We ran vdW-DF2 calculations in SIESTA on 12 crystals that contain oxygen, and the table shows the resulting band gaps. The crystal structures used here had been relaxed beforehand with PBEsol. The mean atomic mass in the table was not calculated but simply worked out from each formula.

| crystal | structure | band gap (eV) | mean atomic mass (u) |
|---|---|---|---|
| LaCuO2 | R-3m | 2.7 | 58.6 |
| LuVO4 | I4_1/a | 2.5 | 48.3 |
| In2Ge2O7 | C2/m | 1.8 | 44.3 |
| KIO3 | P2_1/m | 3.0 | 42.8 |
| Y4HfTi3O14 | R-3m | 3.0 | 41.0 |
| CuO | P4_2/mmc | 0.0 | 39.8 |
| Ga2O3 | C2/m | 2.2 | 37.5 |
| Y2Ti2O7 | Fd-3m | 2.9 | 35.0 |
| NaLiLa2Ti4O12 | I4/mmm | 2.0 | 34.6 |
| MnFeNiO4 | Imma | 0.0 | 33.4 |
| Ca2CuO3 | Immm | 0.0 | 31.9 |
| K2Li8TaNbO10 | P1 | 4.0 | 25.8 |

For the 3 crystals that contain copper, the band gap averages 0.9 eV, whereas the other crystals come to 2.4 eV on average. In this table the band gap and the mean atomic mass show no clear relation to each other.